Films that contain indium: calculated ionisation energy, band gap and electron affinity

The table below lists the ionisation energy, band gap and electron affinity of 16 films that contain indium. All values were calculated with HSEsol in VASP. We did not relax the structures again. They had already been relaxed with r2SCAN.

| crystal | crystal structure | film | ionisation energy (eV) | band gap (eV) | electron affinity (eV) |
|---|---|---|---|---|---|
| YSc2InN4(100) | I4/mmm | 11.6 Å | 4.300 | 1.9 | 2.4 |
| ScInO3(0001) | R-3 | 14.3 Å | 7.228 | 4.4 | 2.8 |
| Ga2In2SbAs3(010) | Cm | 4.2 Å | 5.590 | 2.1 | 3.5 |
| AlInAs2(11-20) | P3m1 | 8.3 Å | 5.742 | 2.1 | 3.6 |
| GaIn4As5(100) | I-4 | 9.5 Å | 4.967 | 1.3 | 3.7 |
| InCuSe2(110) | I-42d | 4.1 Å | 6.023 | 2.2 | 3.8 |
| InAgSe2(110) | I-42d | 4.3 Å | 6.582 | 2.8 | 3.8 |
| InCdSbS(11-20) | R3m | 6.6 Å | 5.526 | 1.7 | 3.8 |
| GaIn2SbAs2(010) | Imm2 | 12.9 Å | 4.990 | 1.1 | 3.9 |
| GaIn2AsP2(010) | Cc | 12.3 Å | 5.591 | 1.7 | 3.9 |
| In3SbAsP(010) | Imm2 | 8.9 Å | 5.141 | 1.2 | 3.9 |
| Hf2InPt2Sb(110) | I-42d | 4.5 Å | 4.215 | 0.3 | 3.9 |
| InAs(11-20) | wurtzite | 10.7 Å | 5.467 | 1.4 | 4.1 |
| Al4InSb4P(100) | I-4 | 14.4 Å | 5.304 | 0.9 | 4.4 |
| InN(10-10) | wurtzite | 6.1 Å | 5.828 | 1.3 | 4.5 |
| AlIn2As3(100) | I-4m2 | 6.3 Å | 5.464 | 0.9 | 4.6 |

In most cases, a larger band gap goes together with a higher ionisation energy. The trend does not hold for YSc2InN4(100) and AlIn2As3(100). Although YSc2InN4(100) has the larger band gap of the two (1.9 eV against 0.9 eV), its ionisation energy is lower than that of AlIn2As3(100) (4.300 eV against 5.464 eV). The tendency is broken again by Ga2In2SbAs3(010) and InN(10-10). For Ga2In2SbAs3(010) we find a larger band gap than for InN(10-10), namely 2.1 eV against 1.3 eV, and yet an ionisation energy of 5.590 eV, which is lower than the 5.828 eV found for InN(10-10). The band gap is largest for ScInO3(0001) (4.4 eV) and smallest for Hf2InPt2Sb(110) (0.3 eV).